Comparing band gap, density and mean nearest-neighbour distance in crystals of space group Pm-3m that contain bismuth

Here we look at 12 crystals of space group Pm-3m that contain bismuth. For each one, the table gives the band gap, density and mean nearest-neighbour distance, calculated with r2SCAN using VASP.

| crystal | band gap (eV) | density (g/cm³) | mean nearest-neighbour distance (Å) |
|---|---|---|---|
| Si3Bi5 | 0.00 | 8.425 | 3.0300 |
| Bi | 0.00 | 10.109 | 3.2500 |
| SiBi7 | 0.00 | 9.520 | 3.1915 |
| La4BiSb3 | 0.00 | 6.576 | 3.2916 |
| Pb3BiN | 0.00 | 10.632 | 2.7561 |
| GaBi3Br3 | 0.00 | 6.851 | 3.0499 |
| Sr3BiAs | 0.20 | 4.522 | 3.1703 |
| Sr3BiN | 0.57 | 5.639 | 2.8317 |
| Ca3BiN | 0.74 | 4.859 | 2.6502 |
| Li12Bi3Sb | 0.83 | 4.718 | 2.8656 |
| Li12BiSb3 | 0.87 | 3.843 | 2.8336 |
| Ca3BiCl3 | 2.16 | 3.342 | 3.0020 |

As a rule, crystals with a larger band gap have a lower density, though the rule does not hold in every case. We can see an exception when we compare Ca3BiN with Sr3BiAs. Ca3BiN has the larger band gap (0.74 eV against 0.20 eV), and yet its density of 4.859 g/cm³ is higher than the 4.522 g/cm³ of Sr3BiAs. Of all the crystals in the table, Pb3BiN has the highest density, at 10.632 g/cm³, and Ca3BiCl3 has the lowest density, at 3.342 g/cm³.